Calculated values for crystals that contain sodium, mean nearest-neighbour distance and formation energy

For 9 crystals that contain sodium we calculated the mean nearest-neighbour distance and formation energy with LDA, using SIESTA 5.4.2. The results are collected in the table below.

```
crystal,mean nearest-neighbour distance (Å),formation energy (eV/atom)
Na4VO4 (I-4),1.954,-2.0961
NaLi7Se4 (P-43m),2.572,-1.2821
Na2HgSnSe3S (Cm),2.606,-0.6609
Na2LiF4 (spinel),1.967,-2.5438
KNaLi2Te2 (Pccm),2.932,-1.0993
NaLiTaNbO6 (R3),1.964,-3.0142
RbNaPb2Cl6 (P4/mmm),2.997,-1.5176
Ba3Na3BiP2 (P-6),3.126,-0.8809
Na7LiS4 (P-43m),2.716,-1.2440
```

Of the crystals listed, Ba3Na3BiP2 has the largest mean nearest-neighbour distance (3.126 Å) and Na4VO4 has the smallest mean nearest-neighbour distance (1.954 Å). The table shows a positive tendency between mean nearest-neighbour distance and formation energy. A larger mean nearest-neighbour distance mostly comes with a higher formation energy. A counterexample: RbNaPb2Cl6 (mean nearest-neighbour distance 2.997 Å, formation energy -1.5176 eV/atom) and Na2HgSnSe3S (mean nearest-neighbour distance 2.606 Å, formation energy -0.6609 eV/atom). The mean nearest-neighbour distance of RbNaPb2Cl6 is larger, yet its formation energy is lower.